Point defects in crystals that contain silicon: substitution energy, maximum gap near the Fermi level and change in volume per atom

For 9 point defects in crystals that contain silicon, the substitution energy, maximum gap near the Fermi level and change in volume per atom were calculated with VASP 6.6.1 at the r2SCAN level and are given in the table.

| crystal | crystal structure | defect | substitution energy (eV) | max. gap near the Fermi level (eV) | change in volume (%) |
|---|---|---|---|---|---|
| SrSiO3 | cubic perovskite | Sn-doped, cell of 40 atoms | 3.02 | 3.2 | 4.46 |
| KLaSiS4 | P2_1/m | Y-doped, cell of 28 atoms | 0.46 | 3.1 | -1.03 |
| Al2SiO5 | Pnma | P-doped, cell of 32 atoms | 8.82 | 2.4 | 5.07 |
| SiC | P3m1 | Te-doped, cell of 40 atoms | 7.66 | 1.7 | 2.83 |
| CdSiP2 | I-42d | Ge-doped, cell of 32 atoms | 0.50 | 1.6 | 0.70 |
| Si3Ge3N8 | R-3m | C-doped, cell of 28 atoms | 3.72 | 1.2 | 1.08 |
| Si3Ge2 | Cm | Sb-doped, cell of 30 atoms | 1.14 | 0.7 | 1.77 |
| Si4Ge | R3m | Sn-doped, cell of 30 atoms | 0.60 | 0.7 | 1.66 |
| RuSi | P2_13 | As-doped, cell of 32 atoms | 1.42 | 0.3 | 0.87 |

With 5.07 %, P-doped Al2SiO5 has the largest change in volume per atom in the table, while Y-doped KLaSiS4 has the smallest, -1.03 %. The change in volume per atom and the substitution energy tend to increase together: crystals with a larger change in volume per atom mostly have a higher substitution energy. Sb-doped Si3Ge2 has a larger change in volume per atom than C-doped Si3Ge3N8 (1.77 % against 1.08 %), but its substitution energy is lower (1.14 eV against 3.72 eV). All defects are taken as neutral. Their energies refer to atoms exchanged with the pure elements.